Films that contain tellurium: band gap and surface energy

The following 10 films that contain tellurium are listed with their band gap and surface energy, as calculated with PBEsol in the program GPAW 26.7.0.

| crystal | crystal structure | film | band gap (eV) | surface energy (J/m²) |
|---|---|---|---|---|
| ReTe2(001) | Pa-3 | 13.1 Å | 0.00 | 0.658 |
| NbTe2(010) | C2/m | 7.3 Å | 0.00 | 0.780 |
| ZrTe(010) | Pnma | 3.7 Å | 0.00 | 0.911 |
| GeSn2Te2Se(11-20) | P3m1 | 6.4 Å | 0.30 | 0.427 |
| Te5Se(100) | C2 | 5.9 Å | 0.35 | 0.408 |
| Ge2TeS(11-20) | R3m | 10.0 Å | 0.52 | 0.354 |
| Ge3TeSeS(010) | Cm | 7.9 Å | 0.72 | 0.304 |
| Zn2CdTe3(100) | I-4m2 | 11.0 Å | 1.48 | 0.310 |
| ZnCdTe2(11-20) | P3m1 | 8.8 Å | 1.84 | 0.237 |
| ZnBeTeS(010) | Cm | 9.7 Å | 1.96 | 0.347 |

Among these crystals, the surface energy is highest for ZrTe(010) and lowest for ZnCdTe2(11-20), at 0.911 J/m² and 0.237 J/m² respectively. There is a tendency for the surface energy to be lower where the band gap is larger. The trend does not hold everywhere. Compared with Ge3TeSeS(010), ZnBeTeS(010) has a larger band gap (1.96 eV against 0.72 eV), but its surface energy is higher (0.347 J/m² against 0.304 J/m²).